The table below gives the volume per atom, Fermi velocity, density and density of states near the Fermi level of 9 crystals of space group Fm-3m. All values were obtained from WC calculations carried out in GPAW 26.7.0.

\begin{tabular}{lrrrr}
\hline
crystal & volume per atom (Å³) & mean Fermi velocity (×10⁵ m/s) & density (g/cm³) & DOS within 0.2 eV of the Fermi level (states/eV per atom) \\
\hline
Ag3Sn & 18.453 & 11.7 & 9.951 & 0.2 \\
Na3Au & 23.903 & 8.0 & 4.619 & 0.3 \\
Na3Hg & 27.728 & 8.0 & 4.036 & 0.4 \\
Na3Cd & 28.750 & 8.2 & 2.619 & 0.4 \\
LaMg3 & 25.693 & 5.4 & 3.422 & 0.5 \\
Si3Sn & 17.739 & 12.7 & 4.750 & 0.5 \\
Na3In & 28.834 & 6.3 & 2.646 & 0.6 \\
Ni3Sn & 12.544 & 4.7 & 9.756 & 0.7 \\
Li3La & 25.683 & 2.0 & 2.582 & 1.2 \\
\hline
\end{tabular}

At 9.951 g/cm³, the density of Ag3Sn is the highest in the set. The lowest value, 2.582 g/cm³, belongs to Li3La. The volume per atom broadly decreases as the density increases across the table. Na3Hg and Li3La depart from this pattern: with 4.036 g/cm³ against 2.582 g/cm³, Na3Hg has the higher density, yet its volume per atom of 27.728 Å³ is larger than the 25.683 Å³ found for Li3La. The higher density of Na3Hg compared with Li3La, despite its larger volume per atom, is explained by its mean atomic mass: 67.39 u as opposed to 39.93 u. The 3 crystals that contain tin have a mean density of 8.152 g/cm³, compared with 3.321 g/cm³ for the remainder.